Calculated change in volume per atom and substitution energy for selenium-doped crystals

The following values of change in volume per atom and substitution energy were obtained by calculation for 8 selenium-doped crystals. All calculations used MACE-MPA-0+D3(BJ) as implemented in MACE.

```
crystal     crystal structure                                                               defect  change in volume (%)  substitution energy (eV)
Sr2TiO4                I4/mmm                                           Se-doped, cell of 35 atoms                   5.8                      5.84
La2O3                   P-3m1                                           Se-doped, cell of 45 atoms                   4.0                      5.01
Si2N2O                 Cmc2_1                                           Se-doped, cell of 30 atoms                   3.6                      4.50
LiCl                rock salt                                           Se-doped, cell of 54 atoms                   2.4                      3.65
KBr                      R-3m  Se-doped, −2.4% biaxial strain in the (111) plane, cell of 32 atoms                  -0.9                      2.72
Cs3RbI2Br2               R-3m                                           Se-doped, cell of 32 atoms                  -0.1                      2.12
ZrTiI2N2                 Pmm2                                           Se-doped, cell of 24 atoms                  -0.8                      0.96
BiI                      C2/m                                           Se-doped, cell of 24 atoms                  -1.6                      0.59
```

- Of all entries, Se-doped Sr2TiO4 has the largest change in volume per atom (5.8 %) and Se-doped BiI the smallest (-1.6 %).
- As a tendency, the crystals whose substitution energy is higher also show a larger change in volume per atom.
- One departure from this concerns Se-doped KBr and Se-doped Cs3RbI2Br2. Although the substitution energy of Se-doped KBr is higher, at 2.72 eV against 2.12 eV, its change in volume per atom is smaller, at -0.9 % against -0.1 %.
- For the 3 entries that contain oxygen, the mean change in volume per atom comes to 4.5 %. The rest of the table averages -0.2 %.

The defects are neutral, and their energies refer to atoms exchanged with the pure elements.